Calculated mean nearest-neighbour distance, density, formation energy and band gap for crystals that contain cadmium

The table below lists the mean nearest-neighbour distance, density, formation energy and band gap of 8 crystals that contain cadmium, all calculated with r2SCAN in the unnamed code.

| crystal | mean nearest-neighbour distance (Å) | density (g/cm³) | formation energy (eV/atom) | band gap (eV) |
|---|---|---|---|---|
| CdPtTeSe (P4/mmm) | 2.790 | 9.59 | -0.2757 | 0.000 |
| Cd2Hg3Te3Se2 (Cm) | 2.722 | 6.92 | -0.3845 | 0.000 |
| InCdAgSe3 (Cm) | 2.603 | 5.58 | -0.5981 | 0.197 |
| Zn3Cd2Te3Se2 (Cm) | 2.561 | 5.59 | -0.6418 | 1.198 |
| Zn3CdTe2SeS (Cm) | 2.487 | 5.35 | -0.6733 | 1.209 |
| CdPb5S6 (C2/m) | 2.835 | 7.24 | -0.6883 | 1.131 |
| Mg2ZnCd3O6 (Cm) | 2.034 | 5.44 | -1.7601 | 0.824 |
| Mg2Zn2CdO5 (Imm2) | 1.995 | 4.89 | -2.0042 | 1.328 |

In most cases, the crystal with the higher density also has the larger mean nearest-neighbour distance. CdPtTeSe and CdPb5S6 go against this. The density is higher for CdPtTeSe (9.59 g/cm³) than for CdPb5S6 (7.24 g/cm³), whereas the mean nearest-neighbour distance of CdPtTeSe, 2.790 Å, is smaller than that of CdPb5S6, 2.835 Å. Of the crystals in the table, CdPb5S6 has the largest mean nearest-neighbour distance, 2.835 Å, and Mg2Zn2CdO5 has the smallest, 1.995 Å.

Calculations of this kind do not tell us whether all of these crystals can be made, and some of them exist only on paper.